Crystals with the bcc structure: calculated lattice parameter a and density

The lattice parameter a and density of 7 crystals with the bcc structure were calculated with PBEsol+D4 in VASP, and the results are collected in the following table.

\begin{tabular}{lrr}
\hline
crystal & a (Å) & density (g/cm³) \\
\hline
Pd & 3.0674 & 12.25 \\
Pt & 3.1039 & 21.67 \\
Nb & 3.2647 & 8.87 \\
Sn & 3.6954 & 7.81 \\
Bi & 3.8788 & 11.89 \\
I & 3.9928 & 6.62 \\
Na & 4.1624 & 1.06 \\
\hline
\end{tabular}

Of all the crystals in the table, Pt has the highest density, 21.67 g/cm³, and Na the lowest, 1.06 g/cm³. If we order the crystals by density, the lattice parameter a mostly decreases along the list, so a higher density tends to come with a smaller lattice parameter a. One exception is Pt compared with Pd. Its density of 21.67 g/cm³ exceeds the 12.25 g/cm³ of Pd, while its lattice parameter a of 3.1039 Å is larger than the 3.0674 Å of Pd.